**Calculated effective hole mass and minimum direct gap for crystals that contain oxygen**

The table lists effective hole mass and minimum direct gap for 11 crystals that contain oxygen, all calculated with LDA in GPAW 26.7.0. The crystal structures had been relaxed with r2SCAN beforehand.

| crystal | structure | hole mass (mₑ) | minimum direct gap (eV) |
|---|---|---|---|
| Mg2TiGeO6 | Cc | 3.561 | 3.746 |
| Si2GeSnO8 | C2 | 3.263 | 3.336 |
| TiSi2O6 | C2 | 2.775 | 4.313 |
| LuYSi2O7 | C2/c | 2.478 | 4.585 |
| ScNbSi2O8 | I-4m2 | 2.384 | 3.041 |
| Li2SnTeO6 | R3 | 2.380 | 2.142 |
| BaHfAs2O8 | P-3m1 | 1.851 | 3.939 |
| ZrSi2GeO8 | P-1 | 1.623 | 2.474 |
| ZnSn2O3 | C2/m | 0.828 | 1.670 |
| BaAg2O2 | I4_1/amd | 0.571 | 1.756 |
| NaTi2BiO6 | P4mm | 0.536 | 2.397 |

The minimum direct gap ranged from 1.670 eV for ZnSn2O3 to 4.585 eV for LuYSi2O7. In most pairs of crystals, the one with the larger effective hole mass also had the larger minimum direct gap. The comparison of Mg2TiGeO6 with LuYSi2O7 ran the other way. With 3.561 mₑ against 2.478 mₑ, Mg2TiGeO6 had the larger effective hole mass, yet its minimum direct gap of 3.746 eV was smaller than the 4.585 eV of LuYSi2O7. The 5 crystals that contain silicon had a mean minimum direct gap of 3.550 eV, the others one of 2.608 eV.

Whether every crystal listed here can actually be made was not established by these calculations. Some are known only as calculated structures.